So we have 12 crystals of space group P6_3/mmc that contain carbon. For each, the table shows the lattice parameter a and density, calculated with PBEsol. The code was the unnamed code.

| crystal | a (Å) | density (g/cm³) |
|---|---|---|
| Ti2CdC | 3.062 | 6.28 |
| Ti3SiC2 | 3.042 | 4.61 |
| Ti3GeC2 | 3.065 | 5.54 |
| Ti2InC | 3.108 | 6.30 |
| Cr2GaC | 2.832 | 7.17 |
| Al3BC | 3.485 | 2.85 |
| AlCr2C | 2.812 | 5.50 |
| V2AlC | 2.878 | 5.01 |
| AlV4C3 | 2.891 | 5.42 |
| Nb4AlC3 | 3.121 | 7.09 |
| Hf2SnC | 3.299 | 11.94 |
| Ti2GeC | 3.053 | 5.76 |

For the lattice parameter a, the two ends are Al3BC at 3.485 Å and AlCr2C at 2.812 Å. The density doesn't tell you much about the lattice parameter a here. They aren't related in any clear way.